## Crystals of two elements, volume per atom and density

I ran revPBE+D3 calculations in VASP 6.6.1 for 11 crystals of two elements, and the table collects their volume per atom and density.

| crystal | structure | volume per atom (Å³) | density (g/cm³) |
|---|---|---|---|
| TlBi2 | P6/mmm | 32.63 | 10.56 |
| GaSb | zinc blende | 29.36 | 5.42 |
| Mg3Sb2 | P-3m1 | 26.00 | 4.04 |
| HoSe | CsCl type | 23.09 | 8.77 |
| ZnS | P6_3mc | 19.27 | 4.20 |
| CaNi2 | cubic Laves | 14.57 | 5.98 |
| NiP | zinc blende | 14.17 | 5.25 |
| Co2As | P-6m2 | 11.73 | 9.10 |
| TaN | NiAs type | 10.71 | 15.11 |
| NbB2 | P6/mmm | 9.00 | 7.04 |
| BN | R3m | 8.71 | 2.37 |

- Of all entries, TaN has the highest density, at 15.11 g/cm³, and BN has the lowest, at 2.37 g/cm³.
- Density does not follow volume per atom in any obvious way in these data.
- The density follows from two numbers: the mean atomic mass and the volume per atom. Dividing the first (in u) by the second (in Å³) and multiplying by 1.6605 gives g/cm³.